Calculated values of the volume per atom and elastic constant C33 are presented for 12 crystals of space group R32. The calculations were carried out with VASP 6.6.1 at the PBE level.

| crystal | volume per atom (Å³) | C33 (GPa) |
|---|---|---|
| AlGaO3 | 9.421 | 378.5 |
| CaZrS3 | 24.077 | 99.6 |
| ScAlO3 | 10.339 | 311.1 |
| Ca2SiCO6 | 13.580 | 77.9 |
| YAlO3 | 11.636 | 225.1 |
| ZnSnO3 | 11.899 | 230.8 |
| AlInS3 | 20.125 | 135.3 |
| SiO2 | 16.402 | 227.7 |
| ZrCdO3 | 13.743 | 185.5 |
| MgSiO3 | 8.924 | 438.7 |
| HfCdO3 | 13.521 | 199.6 |
| GaInS3 | 20.784 | 120.4 |

A higher elastic constant C33 is, for the most part, accompanied by a smaller volume per atom. One exception is AlInS3 relative to Ca2SiCO6. The elastic constant C33 is 135.3 GPa for AlInS3 and 77.9 GPa for Ca2SiCO6, but the volume per atom of AlInS3, 20.125 Å³, is larger than the 13.580 Å³ of Ca2SiCO6. Among the 3 crystals that contain sulfur, the mean elastic constant C33 is 118.4 GPa. The remaining crystals have a mean of 252.8 GPa. The highest elastic constant C33 in the table belongs to MgSiO3 (438.7 GPa), and the lowest to Ca2SiCO6 (77.9 GPa).